The table below collects the maximum atomic spin moment, Fermi velocity, formation energy and mean nearest-neighbour distance of 10 crystals of two elements, all of them calculated with RPBE in SIESTA 5.4.2.

```
crystal     structure  max. spin moment of an atom (μB)  mean Fermi velocity (×10⁵ m/s)  formation energy (eV/atom)  mean nearest-neighbour distance (Å)
CoPt        CsCl type                             2.019                           2.385                       0.049                                 2.64
CoAg          WC type                             1.876                           3.472                       0.461                                 2.76
Co3Ir            Cmmm                             1.873                           2.928                       0.033                                 2.58
Co3Ru            Cmmm                             1.858                           2.617                       0.152                                 2.56
Co3Rh            Cmmm                             1.852                           2.794                       0.054                                 2.58
Co3Pd            Cmmm                             1.829                           2.663                       0.096                                 2.60
Co3Cu            Cmmm                             1.724                           2.566                       0.128                                 2.53
AgRu          WC type                             1.166                           4.101                       0.591                                 2.78
Ta2Co    antifluorite                             0.593                           3.340                       0.307                                 2.59
HfCu        CsCl type                             0.000                           2.441                      -0.066                                 2.83
```

The maximum atomic spin moment and the mean nearest-neighbour distance of these crystals do not appear to be related in any clear way. The maximum atomic spin moments range from 0.000 μB for HfCu up to 2.019 μB for CoPt.